## Films that contain silicon, calculated density of states near the Fermi level, work function and surface energy

This table holds calculated density of states near the Fermi level, work function and surface energy for 6 films that contain silicon. The method is PBEsol, and the program is VASP.

```
crystal       crystal structure    film  DOS within 0.2 eV of the Fermi level (states/eV per atom)  work function (eV)  surface energy (J/m²)
NiPdSi2(110)             Pmc2_1   8.8 Å                                                        0.4                4.75                    1.6
CoAuSi2(100)             Pmn2_1   5.2 Å                                                        0.5                4.65                    1.6
ScSi(001)                  Cmcm  10.9 Å                                                        0.5                3.75                    1.6
YAlSi(110)                 Cmcm   3.7 Å                                                        0.8                3.25                    1.6
ScCoSi(010)                Pnma   7.9 Å                                                        0.9                4.19                    2.3
Co2Si(100)                 Pnma   9.6 Å                                                        1.1                4.47                    2.7
```

A higher surface energy tends to go with a higher density of states near the Fermi level. For the 3 crystals that contain cobalt, the mean density of states near the Fermi level comes to 0.8 states/eV per atom. The remaining crystals give 0.6 states/eV per atom.